Below are the density and formation energy of 7 crystals of space group P4/mmm that contain oxygen. The calculations used PBEsol as implemented in GPAW. Unlike the other columns, the mean atomic mass is fixed by the formula alone.

```
crystal,density (g/cm³),formation energy (eV/atom),mean atomic mass (u)
SrSi2PbO6,7.391,-2.365,45
Sr2ScTaO6,6.256,-3.207,50
Sr2HfSnO6,6.919,-2.839,57
Ba2NbSbO6,6.574,-2.485,59
TiPbSeO2,7.515,-1.622,73
HfTiPb2O6,9.378,-2.424,74
HfPbSO2,8.678,-1.998,90
```

HfTiPb2O6 has the highest density in the table, 9.378 g/cm³, and Sr2ScTaO6 has the lowest density, 6.256 g/cm³. Compared pair by pair, the crystal whose density is higher usually has the higher mean atomic mass too. SrSi2PbO6 and Ba2NbSbO6 run counter to this tendency. The density of SrSi2PbO6 (7.391 g/cm³) exceeds that of Ba2NbSbO6 (6.574 g/cm³), whereas the mean atomic mass of SrSi2PbO6 (45 u) is lower than that of Ba2NbSbO6 (59 u). Although its atoms are heavier, Ba2NbSbO6 is the less dense of the two. Its atoms take up more room, 14.78 Å³ per atom against 10.04 Å³ for SrSi2PbO6. SrSi2PbO6 and TiPbSeO2 have nearly the same density, 7.391 g/cm³ and 7.515 g/cm³, but clearly different mean atomic masses: 45 u and 73 u. For the 4 entries that contain lead, the mean density comes to 8.241 g/cm³. The other entries average 6.583 g/cm³.